Calculated with MACE-MPA-0 in MACE, the Poisson's ratio and shear modulus of 11 crystals that contain zinc are listed here.

| crystal | structure | Poisson's ratio | shear modulus (GPa) |
|---|---|---|---|
| Mg4Zn3O7 | R-3m | 0.286 | 79.8 |
| CaMgZnN2 | P2/c | 0.241 | 69.5 |
| NbZn3 | Cu3Au type | 0.277 | 88.2 |
| ZnSiN2 | R3m | 0.274 | 86.7 |
| TiZn2 | cubic Laves | 0.281 | 62.1 |
| ZnTeO4 | P2/c | 0.303 | 52.3 |
| Zn2Cd2GeSn3O12 | R3 | 0.400 | 24.5 |
| Ba3Zn3As2TeO14 | P321 | 0.322 | 29.5 |
| ZnCu5O6 | Amm2 | 0.338 | 34.5 |
| Mg3ZnSn2O8 | R-3m | 0.313 | 63.7 |
| ZnBe3Cd2Te3Se3 | P31m | 0.294 | 26.4 |

Crystals with a higher Poisson's ratio mostly have a lower shear modulus. An exception is NbZn3. Its Poisson's ratio, 0.277, is higher than that of CaMgZnN2, 0.241, but its shear modulus, 88.2 GPa, is higher than the 69.5 GPa of CaMgZnN2. Shear modulus values of 34.5 GPa for ZnCu5O6 and 26.4 GPa for ZnBe3Cd2Te3Se3 give another exception: the shear modulus of ZnCu5O6 is higher, although its Poisson's ratio is higher (0.338 against 0.294).